# Volume per atom, band gap and density of states near the Fermi level of crystals that contain chlorine

Logged here are 14 crystals that contain chlorine with their volume per atom, band gap and density of states near the Fermi level, computed at the PBEsol level using SIESTA.

```
crystal     structure  volume per atom (Å³)  band gap (eV)  DOS within 0.2 eV of the Fermi level (states/eV per atom)
ZrClF        P6_3/mmc                  22.1           0.00                                                      0.967
Y2Ni3SbCl         R3m                  18.0           0.00                                                      0.597
AuCl        rock salt                  20.3           0.00                                                      0.254
BaNa2NCl       P4/mmm                  23.8           0.00                                                      0.272
In2SbCl          R-3m                  28.5           0.00                                                      0.491
Bi2SbCl          R-3m                  28.2           0.00                                                      0.640
Cd2BiCl           R3m                  33.8           0.00                                                      0.200
Y2Ni3AsCl         R3m                  17.0           0.00                                                      0.538
Ca2FeCl2O2     I4/mmm                  15.7           0.00                                                      0.243
Cs2NaVCl6       Fm-3m                  26.7           0.00                                                      0.740
K2MoCl6         Fm-3m                  25.3           0.00                                                      0.539
Na2PbClF6       Fm-3m                  20.4           0.00                                                      0.769
Cs2PbClF6       Fm-3m                  22.0           0.00                                                      0.866
Au2Cl3           R-3c                  22.7           0.00                                                      0.927
```

The volume per atom is largest for Cd2BiCl (33.8 Å³) and smallest for Ca2FeCl2O2 (15.7 Å³). No obvious pattern links the density of states near the Fermi level of these crystals to their volume per atom.